Calculated density of states near the Fermi level and distance to the site's neighbours for point defects in crystals that contain chromium

Calculated here with PBEsol in VASP: density of states near the Fermi level and distance to the site's neighbours of 11 point defects in crystals that contain chromium, one row per crystal.

```
crystal	crystal structure	defect	DOS within 0.4 eV of the Fermi level (states/eV per atom)	mean distance to neighbours (Å)
Sr3CrN3	P6_3/m	Fe-doped, cell of 28 atoms	0.312	1.7377
CrO2	rutile	25% Fe	0.589	1.8718
CrB4	Pnnm	12.5% S	0.314	2.0362
CrMoN2	P6_3/mmc	25% Ti	0.578	2.1200
VCrSiC	R3m	14.3% Ta	0.800	2.1768
Cr2AlB2	Cmmm	10% V	0.610	2.1821
Cr3MoB4	Amm2	16.7% W	0.607	2.2770
Cr2Se3	R-3	12.5% Co	0.483	2.4262
Cr3NiSb4	P-3m1	6.25% As	0.692	2.5121
V3Cr	Fm-3m	Ta-doped, cell of 32 atoms	1.339	2.5922
Cr2AlC	P6_3/mmc	12.5% In	0.863	2.7675
```

Set side by side, distance to the site's neighbours and density of states near the Fermi level mostly move in the same direction, a larger distance to the site's neighbours going with a higher density of states near the Fermi level. An exception is Cr2Se3 with 12.5% Co against VCrSiC with 14.3% Ta. Its distance to the site's neighbours is larger (2.4262 Å against 2.1768 Å), yet its density of states near the Fermi level is lower (0.483 states/eV per atom against 0.800 states/eV per atom). Range of distance to the site's neighbours: from 1.7377 Å for Fe-doped Sr3CrN3 up to 2.7675 Å for Cr2AlC with 12.5% In.